Minimum optical phonon frequency, longitudinal speed of sound and elastic constant C13 for a set of crystals that contain tin

For 10 crystals that contain tin, the minimum optical phonon frequency, longitudinal speed of sound and elastic constant C13 were calculated with PBEsol, using the unnamed plane-wave code, and are given below.

```json
[
  {"crystal": "Ti3SnPb2O9 (P-3m1)", "min. optical phonon at Γ (cm⁻¹)": -169.0, "longitudinal speed of sound (km/s)": 6.48, "C13 (GPa)": 125.39},
  {"crystal": "MgSn3C4N8 (R-3m)", "min. optical phonon at Γ (cm⁻¹)": -134.0, "longitudinal speed of sound (km/s)": 5.18, "C13 (GPa)": 60.16},
  {"crystal": "BaSn2PbO6 (P4/mmm)", "min. optical phonon at Γ (cm⁻¹)": -83.1, "longitudinal speed of sound (km/s)": 5.82, "C13 (GPa)": 91.03},
  {"crystal": "Nb3SnPb2O9 (P-3m1)", "min. optical phonon at Γ (cm⁻¹)": -61.7, "longitudinal speed of sound (km/s)": 5.50, "C13 (GPa)": 187.96},
  {"crystal": "Ni3Sn2P2 (R-3m)", "min. optical phonon at Γ (cm⁻¹)": 34.1, "longitudinal speed of sound (km/s)": 4.83, "C13 (GPa)": 85.69},
  {"crystal": "MgSnSe3 (R-3)", "min. optical phonon at Γ (cm⁻¹)": 60.2, "longitudinal speed of sound (km/s)": 4.08, "C13 (GPa)": 38.45},
  {"crystal": "MgCdSn2P4 (I-4)", "min. optical phonon at Γ (cm⁻¹)": 66.2, "longitudinal speed of sound (km/s)": 4.90, "C13 (GPa)": 51.11},
  {"crystal": "Th2Sn (I4/mcm)", "min. optical phonon at Γ (cm⁻¹)": 67.0, "longitudinal speed of sound (km/s)": 3.48, "C13 (GPa)": 59.30},
  {"crystal": "CdCu3SiSnO8 (R3m)", "min. optical phonon at Γ (cm⁻¹)": 72.0, "longitudinal speed of sound (km/s)": 5.48, "C13 (GPa)": 115.07},
  {"crystal": "NiPdSn4 (P4/mmm)", "min. optical phonon at Γ (cm⁻¹)": 72.2, "longitudinal speed of sound (km/s)": 3.90, "C13 (GPa)": 70.33}
]
```

Of the crystals in the table, Ti3SnPb2O9 had the highest longitudinal speed of sound, at 6.48 km/s, and Th2Sn the lowest, at 3.48 km/s. Where the longitudinal speed of sound was higher, the elastic constant C13 was usually higher too.

The tendency did not hold for MgCdSn2P4 and NiPdSn4. MgCdSn2P4 had a longitudinal speed of sound of 4.90 km/s and an elastic constant C13 of 51.11 GPa, while NiPdSn4 had 3.90 km/s and 70.33 GPa, so the higher longitudinal speed of sound came with the lower elastic constant C13. Another exception concerned MgSn3C4N8 and Ni3Sn2P2. Although MgSn3C4N8 had the higher longitudinal speed of sound, at 5.18 km/s against 4.83 km/s, its elastic constant C13 was lower, at 60.16 GPa against 85.69 GPa for Ni3Sn2P2. The 4 crystals that contain oxygen had a mean longitudinal speed of sound of 5.82 km/s, the others one of 4.39 km/s. Nb3SnPb2O9 and CdCu3SiSnO8 had nearly the same longitudinal speed of sound, 5.50 km/s and 5.48 km/s, but clearly different elastic constants C13, 187.96 GPa and 115.07 GPa. The phonon frequencies below included negative values. By convention these represented imaginary frequencies, and they marked the structure as not stable in this form.